This entry records minimum direct gaps of 11 crystals that contain hafnium. The values were calculated with WC, using SIESTA 5.4.2. The structures used here came from an earlier relaxation with PBEsol. Mean atomic masses were taken from the formulas and were not a result of the calculations.

| crystal | mean atomic mass (u) | minimum direct gap (eV) |
|---|---|---|
| CaHf2PbO6 (Pmm2) | 70.0 | 3.209 |
| NaLaHf2O6 (P4/mmm) | 61.5 | 3.646 |
| BaSrHf2O6 (P4/mmm) | 67.8 | 3.813 |
| Zr2HfO6 (P-3m1) | 50.8 | 3.660 |
| ZrHf3O8 (Pmm2) | 62.9 | 4.440 |
| HfTiPb2O6 (P4/mmm) | 73.7 | 1.632 |
| MgHfAl2O6 (I-42m) | 35.3 | 3.018 |
| KLaHfTiO6 (F-43m) | 50.0 | 2.324 |
| BaSrHf2O6 (Amm2) | 67.8 | 3.818 |
| ZrHf3O8 (Cmmm) | 62.9 | 3.417 |
| HfTiO4 (Pc) | 48.4 | 2.954 |

The largest minimum direct gap was found for ZrHf3O8 (Pmm2), at 4.440 eV. The smallest minimum direct gap was that of HfTiPb2O6, at 1.632 eV. Across these crystals, the mean atomic mass showed no clear dependence on the minimum direct gap. Averaged over the 3 crystals that contain titanium, the minimum direct gap was 2.303 eV. For the rest it was 3.628 eV.